Mean nearest-neighbour distance, elastic constant C11 and elastic constant C44 for a set of crystals of space group P-3m1

Listed are 14 crystals of space group P-3m1 and their mean nearest-neighbour distance, elastic constant C11 and elastic constant C44. The calculations used MACE-MPA-0 and were carried out in MACE. The mean atomic mass comes from the formula alone, not from the calculations.

| crystal | mean atomic mass (u) | mean nearest-neighbour distance (Å) | C11 (GPa) | C44 (GPa) |
|---|---|---|---|---|
| Rb2KCr2AgO8 | 39.28 | 1.99 | 34 | 2.8 |
| Ni2Ru3 | 84.12 | 2.44 | 205 | 14.6 |
| Al6NiAg3 | 54.42 | 2.56 | 134 | 19.9 |
| Cd2PbS3 | 88.03 | 2.79 | 93 | 29.1 |
| Ta3Cu2 | 133.99 | 2.59 | 189 | 30.0 |
| SnPb2Se3 | 128.34 | 3.07 | 72 | 32.3 |
| CeLu2H9 | 41.59 | 2.15 | 230 | 45.3 |
| Gd2O3 | 72.50 | 2.32 | 234 | 63.2 |
| Sr3Ti2RuO9 | 40.24 | 2.14 | 274 | 82.4 |
| Cr2PdRuP4 | 54.42 | 2.33 | 210 | 96.3 |
| Zr2TiN3 | 45.39 | 2.23 | 424 | 144.0 |
| ZrTa2Si3 | 89.56 | 2.58 | 221 | 145.1 |
| Hf5NbN6 | 89.12 | 2.25 | 437 | 149.9 |
| TiNb2CN2 | 45.62 | 2.16 | 463 | 172.3 |

At one end of the elastic constant C44 column stands TiNb2CN2 with 172.3 GPa. At the other end stands Rb2KCr2AgO8 with 2.8 GPa. The elastic constant C11 mostly follows the elastic constant C44. A higher elastic constant C44 usually comes with a higher elastic constant C11. SnPb2Se3 and Ni2Ru3 go against this. Although SnPb2Se3 has the higher elastic constant C44 of the two (32.3 GPa and 14.6 GPa), its elastic constant C11 of 72 GPa is lower than the 205 GPa of Ni2Ru3. ZrTa2Si3 and Sr3Ti2RuO9 form a further exception. For ZrTa2Si3 the elastic constant C44 is 145.1 GPa and for Sr3Ti2RuO9 it is 82.4 GPa, so ZrTa2Si3 has the higher elastic constant C44. Even so, the elastic constant C11 of ZrTa2Si3, 221 GPa, is lower than that of Sr3Ti2RuO9, 274 GPa. Calculations of this kind do not show whether all of these crystals can be made. Some of them exist only on paper.